For 9 crystals of space group P-3m1, the maximum atomic spin moment and density of states near the Fermi level given here were computed with r2SCAN, using GPAW 26.7.0.

| crystal | max. spin moment of an atom (μB) | DOS within 0.2 eV of the Fermi level (states/eV per atom) |
|---|---|---|
| Ti2CrN3 | 2.534 | 0.4 |
| HfCrN2 | 2.404 | 0.2 |
| MnCdTe2 | 4.313 | 0.1 |
| Fe3Co2Ni | 3.090 | 1.1 |
| Fe3Co2Pt | 3.155 | 0.9 |
| K2IrF6 | 0.705 | 0.8 |
| Co5Pd | 2.045 | 0.8 |
| FePdTe2 | 3.001 | 0.6 |
| Al3Co | 1.024 | 0.4 |

No crystal here exceeds Fe3Co2Ni in density of states near the Fermi level, and none falls below MnCdTe2, whose value of 0.1 states/eV per atom compares with 1.1 states/eV per atom for Fe3Co2Ni. No consistent pattern links the density of states near the Fermi level to the maximum atomic spin moment among these crystals. A mean density of states near the Fermi level of 0.9 states/eV per atom is found for the 3 crystals that contain iron, compared with 0.5 states/eV per atom for all other entries.